**Computed electron affinity and minimum direct gap for films that contain silver**

I computed the electron affinity and minimum direct gap for 17 films that contain silver with HSE06, using VASP 6.6.1, and collect the results in the following table. Before these calculations, I relaxed the crystal structures with PBE.

| crystal | crystal structure | film | electron affinity (eV) | minimum direct gap (eV) |
|---|---|---|---|---|
| Ag2Se(001) | P2_12_12_1 | 15.4 Å | 5.2 | 0.5 |
| AgBiS(010) | Pnma | 4.4 Å | 4.6 | 1.0 |
| RhAgO2(11-20) | R-3m | 6.2 Å | 4.1 | 1.5 |
| Ag2O(111) | Pn-3m | 5.6 Å | 4.5 | 1.6 |
| Cu3AgO2(0001) | R-3m | 12.3 Å | 4.1 | 2.1 |
| Ga2Ag2TeS3(110) | – | 8 Å, Te at the surface | 3.5 | 2.6 |
| AlAgSe2(110) | I-42d | 10.7 Å | 3.9 | 2.7 |
| AgHF2(10-10) | R-3m | 8.9 Å | 4.9 | 2.7 |
| InAgSe2(110) | I-42d | 4.4 Å | 3.8 | 2.8 |
| AgGaS2(110) | – | 8 Å, S at the surface | 3.9 | 2.8 |
| ScAgS2(11-20) | R3m | 5.6 Å | 3.5 | 2.9 |
| CuAgCl2(11-20) | P3m1 | 3.9 Å | 3.3 | 3.0 |
| Cs2GaAgCl6(11-20) | P-3m1 | 14.8 Å | 2.9 | 3.7 |
| AgCl(001) | rock salt | 16.8 Å | 4.0 | 3.8 |
| NaAgBrCl(11-20) | R3m | 6.2 Å | 2.6 | 3.9 |
| YAgF4(11-20) | R-3m | 7.9 Å | 2.9 | 4.7 |
| Li4AgCl5(100) | I4/mmm | 3.7 Å | 2.6 | 4.8 |

I average the electron affinity separately: 3.1 eV for the 5 crystals that contain chlorine, and 4.1 eV for the rest. The electron affinity and the minimum direct gap tend to move in opposite directions: where the electron affinity is larger, the minimum direct gap is mostly smaller. Not every pair follows this. For AgCl(001) the electron affinity is 4.0 eV and for Ga2Ag2TeS3(110) it is 3.5 eV, so AgCl(001) has the larger electron affinity, yet the minimum direct gap of AgCl(001), 3.8 eV, is larger than that of Ga2Ag2TeS3(110), 2.6 eV. Likewise, AgHF2(10-10) has a larger electron affinity than RhAgO2(11-20) (4.9 eV against 4.1 eV), but I find its minimum direct gap to be larger: 2.7 eV against 1.5 eV.